### Results for crystals of space group P2/m that contain fluorine: formation energy and band gap

For 8 crystals of space group P2/m that contain fluorine, the formation energy and band gap were calculated with PBEsol using VASP 6.6.1. The results are tabulated below.

| crystal | formation energy (eV/atom) | band gap (eV) |
|---|---|---|
| RbY2AgF8 | −3.37 | 2.91 |
| Mg3CdF8 | −3.18 | 4.65 |
| VCuI2F | −0.78 | 0.00 |
| MnNi3F8 | −1.82 | 0.56 |
| La4H2N3F | −1.58 | 0.94 |
| LiAgF | −1.52 | 0.00 |
| NaLi2F3 | −2.83 | 7.50 |
| La4N3F3 | −2.55 | 1.37 |

VCuI2F came out with the highest formation energy (−0.78 eV/atom), while RbY2AgF8 had the lowest formation energy (−3.37 eV/atom). Crystals with a higher formation energy mostly had a smaller band gap. One case ran the other way: NaLi2F3, with the higher formation energy (−2.83 eV/atom against −3.37 eV/atom for RbY2AgF8), had a band gap of 7.50 eV, larger than the 2.91 eV of RbY2AgF8.